## Calculated density and mean nearest-neighbour distance for crystals that contain silicon

Below you will find density and mean nearest-neighbour distance of 12 crystals that contain silicon. The numbers come from RPBE calculations run in Quantum ESPRESSO. Keep in mind that the mean atomic mass is taken from the formula rather than calculated.

\begin{tabular}{lrrr}
\hline
crystal & mean atomic mass (u) & density (g/cm³) & mean nearest-neighbour distance (Å) \\
\hline
SiGe (P-3m1) & 50 & 3.706 & 2.438 \\
CrMoSi2 (P2\_1) & 51 & 6.256 & 2.388 \\
SiSn (zinc blende) & 73 & 4.269 & 2.647 \\
SiGe (zinc blende) & 50 & 3.744 & 2.439 \\
MoSi2 (I4/mmm) & 51 & 6.163 & 2.610 \\
ZrSiS (P4/nmm) & 50 & 4.801 & 2.623 \\
ZrHf3Si4S4 (I4mm) & 72 & 6.994 & 2.614 \\
HfSiS (P4/nmm) & 80 & 7.744 & 2.612 \\
ZrSiO4 (I-4m2) & 31 & 4.282 & 1.853 \\
VCrSi2 (P2\_1) & 40 & 5.136 & 2.360 \\
SiC (zinc blende) & 20 & 3.158 & 1.899 \\
Si3N4 (P6\_3/m) & 20 & 3.108 & 1.749 \\
\hline
\end{tabular}

In most cases a higher mean atomic mass goes along with a larger mean nearest-neighbour distance. CrMoSi2 goes against this: its mean atomic mass is higher than that of ZrSiS (51 u against 50 u), yet its mean nearest-neighbour distance is smaller (2.388 Å against 2.623 Å). The mean nearest-neighbour distance is largest for SiSn, at 2.647 Å, and smallest for Si3N4, at 1.749 Å.